For this exercise, the mean nearest-neighbour distance, density of states near the Fermi level and formation energy of 14 crystals that contain tin were calculated with r2SCAN+SOC, using the unnamed code, and collected in the table below. We obtained the mean atomic mass from the formula of each crystal, not from the calculations.

| crystal | structure | mean nearest-neighbour distance (Å) | DOS within 0.2 eV of the Fermi level (states/eV per atom) | formation energy (eV/atom) | mean atomic mass (u) |
|---|---|---|---|---|---|
| Si2SnC5 | P3m1 | 1.7472 | 0.1 | 0.82 | 29.37 |
| Ge3Sn2C | P3m1 | 2.2959 | 0.1 | 0.41 | 77.89 |
| Cu2Sn | P4/nmm | 2.5727 | 0.3 | 0.04 | 81.93 |
| CuAgSn | R-3m | 2.6021 | 0.3 | 0.11 | 96.71 |
| MgCuSn | half-Heusler | 2.6748 | 0.3 | −0.19 | 68.85 |
| CuAuSn | I4/mmm | 2.6774 | 0.3 | −0.07 | 126.41 |
| InCuSn | R-3m | 2.7290 | 0.4 | −0.01 | 99.03 |
| AgAuPdSn2 | P3m1 | 2.7438 | 0.3 | −0.10 | 129.74 |
| MgZnSn | half-Heusler | 2.7602 | 0.2 | −0.12 | 69.46 |
| AgPd2Sn | P4/mmm | 2.8022 | 0.6 | −0.31 | 109.86 |
| AuPd2Sn | P4/mmm | 2.8105 | 0.6 | −0.32 | 132.13 |
| BaCuSn3 | I4mm | 2.8609 | 0.2 | −0.42 | 111.40 |
| TaSn2 | I4/mcm | 2.8965 | 0.5 | 0.04 | 139.46 |
| CaLiSn | P-6m2 | 2.9771 | 0.4 | −0.64 | 55.24 |

In this set, the mean nearest-neighbour distance ranged from 1.7472 Å for Si2SnC5 to 2.9771 Å for CaLiSn. On the whole, the formation energy was lower where the mean nearest-neighbour distance was larger. One exception was TaSn2. Its mean nearest-neighbour distance of 2.8965 Å was larger than the 2.6748 Å of MgCuSn, but its formation energy of 0.04 eV/atom was higher than the −0.19 eV/atom of MgCuSn.